# Calculated work function and density of states near the Fermi level of films with (010) faces

This table gives work function and density of states near the Fermi level for 7 films with (010) faces. They were computed in CP2K at the PBE level. Structures used here come from an earlier relaxation with PBEsol.

| crystal | crystal structure | film | work function (eV) | DOS within 0.2 eV of the Fermi level (states/eV per atom) |
|---|---|---|---|---|
| AlNi2As(010) | Pmc2_1 | 11.1 Å | 4.70 | 0.517 |
| TaNbC2(010) | R-3m | 9.4 Å | 3.98 | 0.373 |
| ZrHfN2(010) | C2/m | 4.8 Å | 3.36 | 0.613 |
| NiPtSiGe(010) | P2_1/m | 7.0 Å | 4.60 | 0.443 |
| Ti2Nb3CN4(010) | Immm | 6.5 Å | 3.09 | 0.421 |
| ZrRuP(010) | Pnma | 3.9 Å | 4.08 | 0.812 |
| PdPt5Ge3(010) | Amm2 | 17.3 Å | 5.03 | 0.281 |

The highest density of states near the Fermi level in the table belongs to ZrRuP(010), at 0.812 states/eV per atom, and the lowest to PdPt5Ge3(010), at 0.281 states/eV per atom. No clear connection between the density of states near the Fermi level and the work function appears in these data.